**Computed mean nearest-neighbour distance and density of selected crystals of space group I4/mmm**

Calculated values of mean nearest-neighbour distance and density are given below for 9 crystals of space group I4/mmm. All were obtained with r2SCAN in the unnamed code.

```
crystal     mean nearest-neighbour distance (Å)  density (g/cm³)
CoNi3Si8                                   2.31            4.986
CaCu2P2                                    2.48            4.898
YCu2Si2                                    2.50            5.803
V8Au                                       2.54            8.170
ThRh2Si2                                   2.57            9.623
AlAu2                                      2.73           14.216
Ti                                         2.83            4.616
Sn2Pb2Se3S                                 3.00            6.889
LaScGe                                     3.02            5.478
```

No clear relation between the density and the mean nearest-neighbour distance is found in this table. Values of the density range from 4.616 g/cm³ for Ti to 14.216 g/cm³ for AlAu2.